I ran PBE calculations in VASP for 9 films with (10-10) faces, and the table gives the resulting work function and density of states near the Fermi level. These values refer to structures relaxed beforehand with PBEsol.

| crystal | crystal structure | film | work function (eV) | DOS within 0.2 eV of the Fermi level (states/eV per atom) |
|---|---|---|---|---|
| Ni6Cu2AuSn3(10-10) | P-3m1 | 3.6 Å | 4.382 | 0.63 |
| TiTa2C3(10-10) | P-3m1 | 10.8 Å | 4.296 | 0.31 |
| Ba2TiNbS6(10-10) | P-3m1 | 17.5 Å | 3.683 | 0.11 |
| Ru(10-10) | hcp | 4.7 Å | 4.902 | 1.36 |
| Ti3CN2(10-10) | P-3m1 | 10.4 Å | 3.807 | 0.39 |
| In3Ni2(10-10) | P-3m1 | 3.8 Å | 4.191 | 0.89 |
| Li5Mg(10-10) | P-62m | 4.6 Å | 2.949 | 0.58 |
| Mo3PC2(10-10) | – | 8 Å, P at the surface | 4.936 | 0.66 |
| NiBi(10-10) | NiAs type | 3.6 Å | 4.481 | 1.30 |

Of the crystals listed, Mo3PC2(10-10) has the largest work function, at 4.936 eV, while Li5Mg(10-10) has the smallest, at 2.949 eV. Crystals with a higher density of states near the Fermi level tend to have a larger work function as well, although the trend is not strict. One departure from the trend: In3Ni2(10-10) has a higher density of states near the Fermi level than Ni6Cu2AuSn3(10-10) (0.89 states/eV per atom versus 0.63 states/eV per atom), while its work function is smaller (4.191 eV versus 4.382 eV). The same departure from the tendency appears for Li5Mg(10-10) and TiTa2C3(10-10). Although Li5Mg(10-10) has the higher density of states near the Fermi level of the two (0.58 states/eV per atom versus 0.31 states/eV per atom), its work function is smaller: 2.949 eV against 4.296 eV.